### Results for crystals of space group I-4m2: band gaps

The table below lists the band gaps of 6 crystals of space group I-4m2, which we calculate with PBE+D3 in VASP. A relaxation with PBEsol provides the crystal structures used here. The mean atomic mass is given by the formula and is not a calculated result.

| crystal | mean atomic mass (u) | band gap (eV) |
|---|---|---|
| Al3As2P | 44 | 1.45 |
| Cd5TeSe2S2 | 91 | 0.53 |
| AlIn4As3P2 | 77 | 0.46 |
| InCuAg2 | 99 | 0.00 |
| AlIn6As7 | 89 | 0.00 |
| Cu4SiGeO8 | 34 | 0.00 |

Across the table, the band gap gives no clear indication of the mean atomic mass. Of the crystals in the table, 3 contain indium. Their mean band gap is 0.15 eV, that of the others 0.66 eV.